# Calculated bulk modulus and transverse speed of sound for crystals that contain strontium

The rows hold 8 crystals that contain strontium. Their bulk modulus and transverse speed of sound are calculated values, obtained with AM05 in SIESTA. Mean atomic mass comes from the formula alone, not from the calculations.

```
crystal         structure  mean atomic mass (u)  bulk modulus (GPa)  transverse speed of sound (km/s)
SrTiO3   cubic perovskite                    37                 186                             4.852
SrCaO2               R-3m                    40                 100                             3.959
SrSnO3   cubic perovskite                    51                 149                             4.017
SrO             rock salt                    52                  93                             3.512
SrCu2S2            I4/mmm                    56                  78                             2.471
SrMg            CsCl type                    56                  21                             2.235
SrPd2         cubic Laves                   100                  97                             2.130
SrLa                 R-3m                   113                  22                             1.539
```

SrTiO3 has the highest transverse speed of sound in the table, 4.852 km/s. SrLa has the lowest transverse speed of sound, 1.539 km/s. Sort the rows by transverse speed of sound, and the mean atomic mass mostly falls. SrSnO3 breaks the tendency. With 4.017 km/s, its transverse speed of sound is higher than the 3.959 km/s of SrCaO2. Its mean atomic mass of 51 u is higher than the 40 u of SrCaO2. Of the crystals, 4 contain oxygen. Their mean transverse speed of sound is 4.085 km/s, against 2.094 km/s for the others.